The table collects the calculated minimum direct gaps of 13 crystals that contain gallium, obtained with PBEsol as implemented in ABINIT. It should be kept in mind that the mean atomic mass follows from the formula and is not a calculated result. Whether all of these crystals can be made is not shown by calculations of this kind, and several exist only on paper.

| crystal | structure | minimum direct gap (eV) | mean atomic mass (u) |
|---|---|---|---|
| AlGaInSb3 | Imm2 | 0.18 | 96.1 |
| GaInAsP | Pmn2_1 | 0.45 | 72.6 |
| Al5GaSb6 | Pm | 0.81 | 77.9 |
| Ga5As2P3 | R3m | 1.02 | 59.1 |
| Ga5InP6 | R3 | 1.17 | 54.1 |
| Al5GaAs6 | Pm | 1.33 | 54.5 |
| YGa2InN4 | R3m | 1.35 | 49.9 |
| Al3Ga2InP6 | Cm | 1.60 | 43.4 |
| Al7Ga2As6P3 | Cm | 1.65 | 48.4 |
| AlGa3P4 | Cm | 1.72 | 45.0 |
| Ga3AlN4 | Pm | 2.40 | 36.5 |
| GaB4N5 | R3m | 2.93 | 18.3 |
| Sr2TaGaO6 | I4/m | 4.20 | 52.2 |

Values of the minimum direct gap range from 0.18 eV for AlGaInSb3 to 4.20 eV for Sr2TaGaO6. In most cases, the minimum direct gap is smaller where the mean atomic mass is higher. Counter to the trend, Sr2TaGaO6 shows a minimum direct gap of 4.20 eV, which is larger than the 1.60 eV found for Al3Ga2InP6, even though Sr2TaGaO6 has the higher mean atomic mass (52.2 u against 43.4 u). When the table is divided into the 5 crystals that contain indium and the others, mean minimum direct gaps of 0.95 eV and 2.01 eV are found, respectively.